For 10 crystals of space group Cmmm that contain arsenic, the volume per atom, band gap and density below were calculated with PBEsol using GPAW 26.7.0. The mean atomic mass is not calculated but follows from the formula.

```
crystal     volume per atom (Å³)  mean atomic mass (u)  band gap (eV)  density (g/cm³)
NaAsF4                     14.36                 28.98            2.3            3.351
AgAsF4                     15.71                 43.13            1.3            4.558
TaWAs4                     16.06                110.75            0.0           11.452
AuAsF4                     16.36                 57.98            0.4            5.886
NbAsF                      16.74                 62.28            0.0            6.179
InAsF4                     18.08                 44.29            0.8            4.067
AlAsS4                     18.98                 38.36            0.0            3.356
BaSrPd4As4                 20.11                 95.03            0.0            7.848
Ce2GaSb4As                 23.57                113.99            0.0            8.029
TlAsI4                     40.50                131.15            0.3            5.377
```

Mean band gap: 1.0 eV for the 5 crystals that contain fluorine, 0.1 eV for the rest. The density mostly falls as the band gap rises, being lower in crystals whose band gap is larger. AuAsF4 and AlAsS4 run against the tendency. AuAsF4 has the larger band gap, 0.4 eV against 0.0 eV, yet the higher density, 5.886 g/cm³ against 3.356 g/cm³.